# Calculated minimum direct gaps across crystals that contain magnesium

For 13 crystals that contain magnesium, the table gives the minimum direct gaps that GPAW 26.7.0 yields at the HSE06@PBE level. The structures come from a prior relaxation with LDA. The mean atomic mass does not come from the calculations but follows from the formula.

```
crystal       structure  minimum direct gap (eV)  mean atomic mass (u)
MgSiO3              R-3                    8.502                  20.1
MgBe2N2           P-3m1                    6.860                  14.1
MgGeO3              R-3                    6.151                  29.0
MgZnO2             R-3m                    5.212                  30.4
MgO            P6_3/mmc                    5.199                  20.2
Sr2MgWO6           I4/m                    4.938                  47.9
MgZrO3             Amm2                    3.930                  32.7
MgZnO2               Cm                    3.875                  30.4
MgBe2As2          P-3m1                    3.262                  38.4
Mg4TeSe2S          Amm2                    2.642                  51.9
MgZn2CdO4            Pm                    2.397                  41.4
NaMgP            P6_3mc                    1.684                  26.1
LiMgBi     half-Heusler                    1.331                  80.1
```

A larger minimum direct gap tends to go with a lower mean atomic mass in this set. One exception involves Sr2MgWO6 and NaMgP. The minimum direct gap of Sr2MgWO6 is larger (4.938 eV against 1.684 eV), but its mean atomic mass is higher (47.9 u against 26.1 u). Averaged over the 8 crystals that contain oxygen, the minimum direct gap comes to 5.026 eV, against 3.156 eV for the rest.